On the substitution energy, change in volume per atom and distance to the site's neighbours of point defects in crystals that contain tungsten

Calculations with MACE-MPA-0+D3(BJ) in MACE 0.3.16 gave the substitution energy, change in volume per atom and distance to the site's neighbours of 14 point defects in crystals that contain tungsten, which are collected in the table below.

```
crystal     crystal structure                                                                defect  substitution energy (eV)  change in volume (%)  mean distance to neighbours (Å)
WMoTeSe3                 P3m1                                            Ta-doped, cell of 24 atoms                     -0.72                 0.900                             2.67
W3MoTe2Se6               P3m1                                            Sb-doped, cell of 48 atoms                      0.12                 0.315                             2.75
W2MoS6                     Cm                                             V-doped, cell of 36 atoms                      0.14                -0.167                             2.35
W2TeSe3                  P3m1                                            Sb-doped, cell of 24 atoms                      0.26                 0.051                             2.75
W3MoS8                  P-6m2                                            Cl-doped, cell of 36 atoms                      0.58                 0.512                             2.51
WTeS                    P-6m2                                            Bi-doped, cell of 24 atoms                      0.66                 0.179                             2.87
WMo3Te2Se6               P3m1                                            Bi-doped, cell of 36 atoms                      0.86                -0.073                             2.89
WMoSe4                   Pmma                                             P-doped, cell of 24 atoms                      1.15                -1.154                             2.41
WMo3Se2S6                Pmm2                                            Bi-doped, cell of 24 atoms                      1.69                 1.574                             2.84
WS2                  P6_3/mmc  As-doped, +2.4% biaxial strain in the (0001) plane, cell of 24 atoms                      1.70                 0.583                             2.55
W2Mo2SeS7                P3m1                                            Sb-doped, cell of 48 atoms                      2.45                 0.669                             2.75
W2SeS3                   P3m1                                            In-doped, cell of 24 atoms                      3.77                 3.694                             2.58
WSeS                    P-6m2                                            Bi-doped, cell of 24 atoms                      4.78                 4.362                             2.69
WMo2S6                     Cm                                            Bi-doped, cell of 27 atoms                      5.89                 3.200                             2.66
```

Across these crystals, the distance to the site's neighbours varied without any evident pattern with respect to the change in volume per atom. No crystal in the table exceeded Bi-doped WMo3Te2Se6 in distance to the site's neighbours (2.89 Å), and none fell below V-doped W2MoS6 (2.35 Å). The 5 crystals that contain tellurium had a mean distance to the site's neighbours of 2.79 Å, compared with 2.59 Å for the others.

The defects carried no charge, and their energies were taken relative to the pure elements with which atoms were exchanged.